Calculated band gap and ionisation energy of films that contain tellurium

Listed here are band gap and ionisation energy for 9 films that contain tellurium. The values were obtained from calculations with revPBE in GPAW. Before these calculations, the structures were relaxed with PBEsol.

```
crystal,crystal structure,film,band gap (eV),ionisation energy (eV)
MgZnCdTe3(10-10),P6_3mc,11.6 Å,1.73,5.24
WSnTe2S2(110),Imm2,5.4 Å,0.54,5.01
Zn2TeS(11-20),R3m,8.1 Å,2.00,5.39
ZnCdTeSe(11-20),P3m1,4.3 Å,2.76,5.59
Ge3Sn3Te3SeS2(010),Cm,6.2 Å,0.60,4.29
Mg2Zn2TeSe3(11-20),–,"8 Å, Te at the surface",2.51,5.85
Zn2TeSe(110),–,"8 Å, Te at the surface",1.81,4.94
ZnSnTeC(11-20),R3m,3.8 Å,1.35,4.92
SnTe(001),rock salt,6.3 Å,0.62,3.73
```

The ionisation energy ranges from 3.73 eV for SnTe(001) to 5.85 eV for Mg2Zn2TeSe3(11-20). Where the band gap is larger, the ionisation energy is usually higher too.

An exception is seen for ZnSnTeC(11-20) and WSnTe2S2(110): ZnSnTeC(11-20) has the larger band gap of the two (1.35 eV against 0.54 eV), yet its ionisation energy is lower (4.92 eV against 5.01 eV). Averaged over the 6 crystals that contain zinc, the ionisation energy is 5.32 eV. The remaining crystals average 4.34 eV.